### Calculated formation energy and volume per atom across crystals of four elements

Calculations with PBEsol in VASP supply the formation energy and volume per atom of 13 crystals of four elements, which the following table sets side by side. The mean atomic mass is simple arithmetic on the formula, not an output of the calculations.

| crystal | formation energy (eV/atom) | volume per atom (Å³) | mean atomic mass (u) |
|---|---|---|---|
| Au2SiCO (Amm2) | 0.4097 | 13.7 | 90.0 |
| Ag2Au2SnSb (Pmm2) | 0.0060 | 22.1 | 141.7 |
| Ti5NiSi2B (Amm2) | -0.6826 | 13.5 | 40.6 |
| MnHgSeS (Cm) | -0.2604 | 24.4 | 91.6 |
| Ni2Pt2SiGe3 (I4mm) | -0.3685 | 14.0 | 94.2 |
| Li4C2SO5 (C2) | -1.7005 | 10.9 | 13.7 |
| NiPd3Ru2Si3 (Pm) | -0.5441 | 13.2 | 73.8 |
| Hf3V3Al6C10 (P-3m1) | -0.3993 | 10.8 | 44.1 |
| Hf3Ti2NbN6 (C2/m) | -1.8289 | 10.6 | 67.3 |
| BaSrRhO4 (I4mm) | -2.0415 | 14.3 | 56.0 |
| Cd6TeSeS4 (P3m1) | -0.5431 | 26.8 | 84.1 |
| GaIn2TlTe6 (P-6m2) | 0.0386 | 34.0 | 126.9 |
| SrBiNO2 (I4/mcm) | -1.0405 | 14.9 | 68.5 |

Where the mean atomic mass is higher, the volume per atom tends to be larger too. With a mean atomic mass of 90.0 u, Au2SiCO outranks SrBiNO2 at 68.5 u. Its volume per atom, however, comes out smaller: 13.7 Å³ for Au2SiCO against 14.9 Å³ for SrBiNO2. Compare Ni2Pt2SiGe3 with Cd6TeSeS4 and the rule fails again. The mean atomic mass is higher for Ni2Pt2SiGe3, 94.2 u rather than 84.1 u. The volume per atom, however, is smaller for Ni2Pt2SiGe3: 14.0 Å³, where Cd6TeSeS4 has 26.8 Å³. GaIn2TlTe6 has the largest volume per atom in the table, 34.0 Å³, while Hf3Ti2NbN6 has the smallest, 10.6 Å³. These calculations do not show whether all of these crystals can actually be made, and some of them exist only on paper.